Each of the 7 films with (11-20) faces in the table was calculated with MACE-MPA-0 using MACE 0.3.16, and the columns give their mean nearest-neighbour distance and surface energy.

```
crystal	crystal structure	film	mean nearest-neighbour distance (Å)	surface energy (J/m²)
NiPd(11-20)	R-3m	8.1 Å	2.52	1.70
Ti(11-20)	P6/mmm	4.5 Å	2.61	1.70
ScInCdO4(11-20)	R3m	3.5 Å	2.07	0.72
NaCrSe2(11-20)	R-3m	7.6 Å	2.58	0.56
AlCo2Si2(11-20)	P-3m1	5.8 Å	2.28	1.58
Sc3AlN4(11-20)	R-3m	4.6 Å	2.05	2.62
LuAlO3(11-20)	R3c	7.9 Å	1.92	1.22
```

For these crystals, the surface energy and the mean nearest-neighbour distance appear to be unrelated.